Listed below are 10 films with (11-20) faces that contain carbon together with their work function and density of states near the Fermi level, as calculated in VASP 6.6.1 at the LDA level. The crystal structures had been relaxed beforehand with a different method, r2SCAN.

| crystal | crystal structure | film | work function (eV) | DOS within 0.2 eV of the Fermi level (states/eV per atom) |
|---|---|---|---|---|
| Y2C(11-20) | R-3m | 7.1 Å | 2.947 | 0.9 |
| NbVC(11-20) | P3m1 | 6.0 Å | 3.699 | 1.0 |
| ZrTa2C3(11-20) | P-3m1 | 9.6 Å | 4.000 | 0.4 |
| TiMoC2(11-20) | R-3m | 7.6 Å | 4.316 | 0.6 |
| Nb2PC(11-20) | P6_3/mmc | 8.2 Å | 4.417 | 0.6 |
| TaSi2C3(11-20) | P3m1 | 8.5 Å | 4.589 | 0.4 |
| Si3Ge3Sn2C2(11-20) | R3m | 7.5 Å | 4.661 | 0.3 |
| MoSiC2(11-20) | R3m | 9.3 Å | 4.836 | 0.5 |
| LiMoC2(11-20) | R-3m | 9.2 Å | 4.878 | 0.4 |
| Si3Ge4C(11-20) | P3m1 | 5.6 Å | 4.921 | 0.2 |

There is a tendency, rather than a strict rule, for a larger work function to accompany a lower density of states near the Fermi level. The trend does not hold for Nb2PC(11-20) and ZrTa2C3(11-20). Although the work function of Nb2PC(11-20) is larger (4.417 eV against 4.000 eV), its density of states near the Fermi level of 0.6 states/eV per atom is higher than the 0.4 states/eV per atom of ZrTa2C3(11-20). The 4 crystals that contain silicon have a mean work function of 4.752 eV, the others a mean of 4.043 eV.